We compute the minimum optical phonon frequency, elastic constant C44, shear modulus and density of 16 crystals that contain bismuth with PBE, using VASP 6.6.1, and collect the results in the table below.

```
crystal,structure,min. optical phonon at Γ (cm⁻¹),C44 (GPa),shear modulus (GPa),density (g/cm³)
K3Bi,P6_3/mmc,29.4,4.1,6,2.9
LaBi3,Cu3Au type,68.0,23.8,10,10.0
LiMgBi,half-Heusler,116.6,21.9,15,5.7
Cs2NaBiF6,Fm-3m,35.6,15.8,16,5.0
BiSb,R3m,89.8,15.2,17,8.0
NaTi2BiO6,P4mm,82.2,6.4,22,5.3
Al3BiSb2,I-4m2,48.7,33.6,27,4.7
Ca4BiSbO,I4mm,66.1,25.9,29,4.5
PtBi,NiAs type,66.8,30.1,30,14.2
Ga3BiP2,I-4m2,42.4,33.5,31,5.4
SnPbBi2O6,R-3,59.3,30.7,32,8.2
LaPtBi,half-Heusler,81.0,27.3,33,10.7
CaSnBi2O6,R-3,88.6,39.7,44,7.2
Zr2Rh2BiSb,R3m,88.9,57.0,57,9.2
FeRu2Bi,Heusler,155.8,63.6,59,12.1
AlWBi,I4mm,113.0,99.9,84,12.3
```

With 99.9 GPa, AlWBi reaches the highest elastic constant C44 of the set. K3Bi marks the other end with 4.1 GPa. The elastic constant C44 and the shear modulus follow a common trend: where the elastic constant C44 is higher, the shear modulus is usually higher too. Compared with NaTi2BiO6, LaBi3 has a higher elastic constant C44 (23.8 GPa against 6.4 GPa), yet a lower shear modulus (10 GPa against 22 GPa), contrary to the trend.